Calculated effective electron mass and band gap for sheets that contain tungsten

The effective electron mass and band gap of 7 sheets that contain tungsten follow. They were calculated with CP2K 2026.2, using PBE. The crystal structures were relaxed beforehand with a different method, r2SCAN+D3(BJ).

\begin{tabular}{lrrr}
\hline
crystal & form & electron mass (mₑ) & band gap (eV) \\
\hline
WMoSeS3 & single layer & 0.40 & 1.7 \\
W2TeSe3 & 2 layers & 0.64 & 1.2 \\
W3SeS5 & single layer & 0.31 & 1.8 \\
WMoSe2S2 & single layer & 0.40 & 1.6 \\
WMo2Se3S3 & 2 layers & 0.47 & 1.1 \\
W2MoS6 & single layer & 0.35 & 1.7 \\
WMoS4 & 2 layers & 0.38 & 1.2 \\
\hline
\end{tabular}

There is a negative tendency. Where the band gap is larger, the effective electron mass is mostly smaller. Not every pair fits. For WMoSeS3 the band gap is 1.7 eV and the effective electron mass is 0.40 mₑ. For WMoS4 they are 1.2 eV and 0.38 mₑ. The effective electron mass of WMoSeS3 is larger, although its band gap is larger. The largest effective electron mass belongs to W2TeSe3, at 0.64 mₑ. The smallest effective electron mass belongs to W3SeS5, at 0.31 mₑ.